We calculated the minimum direct gaps for 8 crystals that contain hafnium with LAK in VASP 6.6.1. The results are given in the table. The structures used here had first been relaxed with a different method, r2SCAN. Only the mean atomic mass was independent of the calculations, being fixed by the formula of each crystal.

```
crystal     structure  minimum direct gap (eV)  mean atomic mass (u)
Zr2HfPb3O9       Cmmm                    3.107                    75
HfTi3O8          Pmmm                    2.318                    38
ZrHfTi2O8        P422                    3.574                    41
Zr3HfO8          C222                    4.711                    48
HfTiN2O          I4mm                    1.996                    54
ZrHf2GeO8        C222                    4.748                    54
NaLaHf2O6      P4/mmm                    4.635                    61
Sr3HfSn2O9     P4/mmm                    3.573                    55
```

At one end of the range stood ZrHf2GeO8, with a minimum direct gap of 4.748 eV, the largest minimum direct gap in the table. At the other end stood HfTiN2O, with 1.996 eV. In this table, the minimum direct gap and the mean atomic mass showed no clear relation to each other. Taking only the 3 crystals that contain titanium, we obtained a mean minimum direct gap of 2.629 eV, compared with 4.155 eV for all others.

Calculations of this kind did not show whether all of these crystals can be made, and some of them exist only on paper.